### Results for crystals that contain antimony: effective electron mass and formation energy

For 9 crystals that contain antimony, the effective electron mass and formation energy were calculated with r2SCAN, using VASP, and the results are collected in the table.

\begin{tabular}{lrr}
\hline
crystal & electron mass (mₑ) & formation energy (eV/atom) \\
\hline
Al4In2SbAs3P2 (Cm) & 0.139 & -0.49 \\
NaSbO3 (R-3) & 0.408 & -1.86 \\
Ca2Mg4Bi3Sb (P3m1) & 0.313 & -0.75 \\
Al3Ga2In2Sb7 (I-4m2) & 0.059 & -0.23 \\
Al5GaSb5As (Pmm2) & 0.173 & -0.30 \\
K6SbPTe8 (Amm2) & 0.525 & -0.79 \\
CsMgSb (P4/nmm) & 0.307 & -0.74 \\
B2SbP (R3m) & 0.307 & 0.09 \\
BaSrScSbO6 (R3) & 0.585 & -3.00 \\
\hline
\end{tabular}

- The formation energy spans from -3.00 eV/atom for BaSrScSbO6 to 0.09 eV/atom for B2SbP.
- Crystals with a higher formation energy tend to have a smaller effective electron mass.
- B2SbP and Al4In2SbAs3P2 go against this tendency: B2SbP has the higher formation energy (0.09 eV/atom against -0.49 eV/atom), yet its effective electron mass is larger, 0.307 mₑ against 0.139 mₑ.
- A mean formation energy of -0.34 eV/atom is found for the 3 crystals that contain aluminium, compared with -1.18 eV/atom for all others.